Mean nearest-neighbour distance, transverse speed of sound and elastic constant C44 of crystals that contain phosphorus

The mean nearest-neighbour distance, transverse speed of sound and elastic constant C44 listed here for 7 crystals that contain phosphorus are calculated values (PBEsol, VASP 6.6.1).

```
crystal         structure  mean nearest-neighbour distance (Å)  transverse speed of sound (km/s)  C44 (GPa)
Ga3CuP2Te2          P-4m2                                2.434                               2.6       44.1
VFeP         half-Heusler                                2.288                               4.4      127.9
Sr2Ti2P2OF2        I4/mmm                                2.330                               3.4       45.0
SrLiGaP2            I-4m2                                2.602                               2.7       15.2
B3PN2               I-4m2                                1.669                               8.7      294.3
Ga2InP3              P3m1                                2.380                               3.1       38.5
Ga5As2P3              R3m                                2.376                               3.2       43.4
```

- On the whole, the mean nearest-neighbour distance is smaller for crystals whose transverse speed of sound is higher.
- An exception: SrLiGaP2 has a higher transverse speed of sound than Ga3CuP2Te2 (2.7 km/s against 2.6 km/s), yet its mean nearest-neighbour distance is larger (2.602 Å against 2.434 Å).
- The mean nearest-neighbour distance is largest for SrLiGaP2 (2.602 Å) and smallest for B3PN2 (1.669 Å).